## Table of volume per atom and transverse speed of sound: crystals that contain cadmium

This table collects 7 crystals that contain cadmium. Their volume per atom and transverse speed of sound were calculated with GPAW 26.7.0 at the PBEsol level.

```json
[
  {"crystal": "ZnCdHg2Te4 (I-42m)", "volume per atom (Å³)": 32.506, "transverse speed of sound (km/s)": 1.49},
  {"crystal": "InCd2AgSe4 (I-42m)", "volume per atom (Å³)": 27.618, "transverse speed of sound (km/s)": 1.62},
  {"crystal": "LiCdBi (half-Heusler)", "volume per atom (Å³)": 26.095, "transverse speed of sound (km/s)": 1.61},
  {"crystal": "MgCd (Pmma)", "volume per atom (Å³)": 20.337, "transverse speed of sound (km/s)": 1.99},
  {"crystal": "ZnCdHgTe3 (P3m1)", "volume per atom (Å³)": 31.988, "transverse speed of sound (km/s)": 1.58},
  {"crystal": "ZnCdTe2 (R3m)", "volume per atom (Å³)": 30.750, "transverse speed of sound (km/s)": 1.77},
  {"crystal": "CaCd3 (Cu3Au type)", "volume per atom (Å³)": 23.494, "transverse speed of sound (km/s)": 1.70}
]
```

On the whole, volume per atom and transverse speed of sound move in opposite directions here: a larger volume per atom usually comes with a lower transverse speed of sound. The trend does not hold for ZnCdTe2 and LiCdBi. ZnCdTe2 has a larger volume per atom than LiCdBi (30.750 Å³ and 26.095 Å³). Its transverse speed of sound of 1.77 km/s is still higher than the 1.61 km/s of LiCdBi. Of the crystals in the table, 3 contain tellurium. Their mean volume per atom is 31.748 Å³, while the rest average 24.386 Å³. At the upper end of the volume per atom range is ZnCdHg2Te4, with 32.506 Å³. At the lower end is MgCd, with 20.337 Å³.